### Results for crystals of space group P3m1 that contain platinum: formation energy, mean nearest-neighbour distance and net spin moment per atom

The table lists formation energy, mean nearest-neighbour distance and net spin moment per atom for 15 crystals of space group P3m1 that contain platinum. I calculated every value with PBEsol, running VASP.

\begin{tabular}{lrrr}
\hline
crystal & formation energy (eV/atom) & mean nearest-neighbour distance (Å) & net moment per atom (μB) \\
\hline
Al3CoPt4 & -0.54 & 2.533 & 0.1 \\
Co5Pt3SiGe3 & -0.28 & 2.385 & 0.1 \\
Co3Pt2Si3Ge2 & -0.01 & 2.353 & 0.2 \\
Co2Pt2SiGe & -0.35 & 2.360 & 0.2 \\
Co2Pt3Ru2Si2Ge2 & -0.24 & 2.433 & 0.2 \\
CoNi3PtGe & -0.12 & 2.385 & 0.3 \\
Al3FePt4 & -0.53 & 2.561 & 0.3 \\
Ni2CuPt & 0.04 & 2.481 & 0.3 \\
Co3Cu4Pt & 0.08 & 2.482 & 0.6 \\
Mn3Co2PtSb3 & -0.15 & 2.474 & 1.1 \\
Co5Ni4Pt & 0.05 & 2.435 & 1.1 \\
MnCuPt & 0.03 & 2.586 & 1.2 \\
Mn3Cu2PtSb3 & 0.00 & 2.596 & 1.4 \\
Fe2Co5Pt3 & 0.11 & 2.485 & 1.4 \\
Fe3CoPt2 & 0.07 & 2.523 & 1.7 \\
\hline
\end{tabular}

There is a tendency for a larger net spin moment per atom to come with a higher formation energy. Mn3Cu2PtSb3 doesn't follow this. Its net spin moment per atom is larger than that of Co3Cu4Pt (1.4 μB against 0.6 μB), yet its formation energy, 0.00 eV/atom, is lower than the 0.08 eV/atom of Co3Cu4Pt. Looking at formation energy, Fe2Co5Pt3 comes out highest at 0.11 eV/atom and Al3CoPt4 lowest at -0.54 eV/atom.